### Maximum atomic spin moment, density of states near the Fermi level and change in volume per atom in point defects in crystals that contain nickel

For 13 point defects in crystals that contain nickel I give here the maximum atomic spin moment, density of states near the Fermi level and change in volume per atom. The values come from my own calculations with PBEsol, run in the unnamed plane-wave code.

```
crystal      crystal structure                      defect  max. spin moment of an atom (μB)  DOS within 0.4 eV of the Fermi level (states/eV per atom)  change in volume (%)
MnNiP                    P-62m                    16.7% Pt                             2.234                                                       0.62                  3.94
Fe2Co3Ni3                P-4m2  Au-doped, cell of 32 atoms                             2.725                                                       0.86                  2.15
Ni3Pt                     R-3m                    4.17% Pd                             0.776                                                       1.45                  1.02
MnNi3               Cu3Au type  Mo-doped, cell of 32 atoms                             3.174                                                       1.05                  0.99
NiPt3               Cu3Au type  Ru-doped, cell of 32 atoms                             0.839                                                       1.44                  0.58
MnFeNi5Pt                 Immm  Au-doped, cell of 32 atoms                             3.208                                                       0.85                  0.57
FeCo3Ni3Ge                P4mm  Al-doped, cell of 32 atoms                             2.516                                                       1.04                  0.43
MnFeNi4Pd2                  Pm                      25% Pt                             3.549                                                       0.83                  0.31
Fe6Co3Ni2Pd               Cmmm                    8.33% Ru                             2.610                                                       1.10                  0.25
MnFeNi2                   Pmmm  Cu-doped, cell of 32 atoms                             2.850                                                       0.98                  0.00
Sc5Co4Ni                P4/mmm  Fe-doped, cell of 40 atoms                             0.472                                                       0.59                 −0.17
Ni3O8                      R-3   N-doped, cell of 33 atoms                             1.049                                                       0.45                 −0.67
Fe2CoNi                 P4/mmm                    16.7% Mn                             2.517                                                       1.17                 −2.18
```

I find no clear connection between change in volume per atom and density of states near the Fermi level among these crystals. A near match in change in volume per atom (0.58 % for Ru-doped NiPt3, 0.57 % for Au-doped MnFeNi5Pt) does not bring a match in density of states near the Fermi level, which is 1.44 states/eV per atom and 0.85 states/eV per atom respectively.